# Crystals of space group P3m1: calculated band gaps

Listed below are the calculated band gaps of 10 crystals of space group P3m1. The calculations were done with AM05 in SIESTA. We did not relax the structures again. They had already been relaxed with PBEsol. The column with the mean atomic mass contains no calculated values. These follow from the formula of each crystal.

| crystal | band gap (eV) | mean atomic mass (u) |
|---|---|---|
| ZrHfWN3 | 0.000 | 82.6 |
| GaInSbAs | 0.000 | 95.3 |
| Ga3Sb2P | 0.000 | 80.6 |
| In3Sb2P | 0.000 | 103.2 |
| Mg3Zn2HgO6 | 0.193 | 41.7 |
| Ge2SnSe3 | 0.228 | 83.5 |
| Al3Sb2P | 0.381 | 59.2 |
| B3Sb2P | 0.480 | 51.2 |
| Mg3Zn2CdO6 | 0.875 | 34.3 |
| Mg4TeSe2S | 1.560 | 51.9 |

In most cases, a larger band gap goes together with a lower mean atomic mass. The trend does not hold for Ge2SnSe3 and Ga3Sb2P. Although Ge2SnSe3 has the larger band gap of the two (0.228 eV against 0.000 eV), its mean atomic mass is higher than that of Ga3Sb2P (83.5 u against 80.6 u). The tendency is broken again by Al3Sb2P and Mg3Zn2HgO6. For Al3Sb2P we find a larger band gap than for Mg3Zn2HgO6, namely 0.381 eV against 0.193 eV, and yet a mean atomic mass of 59.2 u, which is higher than the 41.7 u found for Mg3Zn2HgO6.